**Mean nearest-neighbour distances of crystals of space group P3m1 that contain copper**

I calculated the mean nearest-neighbour distances of 19 crystals of space group P3m1 that contain copper with PBEsol, running VASP 6.6.1, and set out the values in the table below. The mean atomic mass is derived from the formula of each crystal and not from the calculations.

\begin{tabular}{lrr}
\hline
crystal & mean atomic mass (u) & mean nearest-neighbour distance (Å) \\
\hline
Li2CuN & 22.9 & 1.9906 \\
LiCuBrF & 42.3 & 2.0705 \\
AlCoCu2 & 53.3 & 2.4712 \\
NaCu4Se2S2 & 55.5 & 2.3534 \\
Cu2SeO & 55.5 & 2.0157 \\
InCdCuO3 & 56.5 & 2.1939 \\
Cu8Se3S5 & 56.6 & 2.2356 \\
Fe2Co5Cu3 & 59.7 & 2.4394 \\
Cu5AuCl6 & 60.6 & 2.2545 \\
NaCu4Se3S & 60.7 & 2.4016 \\
NiCu & 61.1 & 2.4580 \\
Cu2ICl & 72.4 & 2.3693 \\
InNiCu & 79.0 & 2.5359 \\
In4Ni3Cu3Ag2 & 86.8 & 2.5789 \\
Cu2AuBr3 & 94.0 & 2.4113 \\
Ni2Cu3Au4Sn3 & 121.0 & 2.5955 \\
InCuPdBi & 123.4 & 2.6707 \\
Cu3Au3Sn5Sb & 124.7 & 2.6633 \\
In3CuAu2Sn6 & 126.2 & 2.8229 \\
\hline
\end{tabular}

A higher mean atomic mass goes, in most cases, with a larger mean nearest-neighbour distance. Consider Cu5AuCl6 and AlCoCu2. The mean atomic mass is 60.6 u for Cu5AuCl6 and 53.3 u for AlCoCu2, so Cu5AuCl6 has the higher mean atomic mass. Its mean nearest-neighbour distance, however, is smaller: 2.2545 Å, as against 2.4712 Å. Likewise, Cu2ICl has a higher mean atomic mass than Fe2Co5Cu3, at 72.4 u against 59.7 u, while its mean nearest-neighbour distance of 2.3693 Å is nonetheless smaller than the value of 2.4394 Å for Fe2Co5Cu3. The mean nearest-neighbour distance ranges from 1.9906 Å for Li2CuN to 2.8229 Å for In3CuAu2Sn6.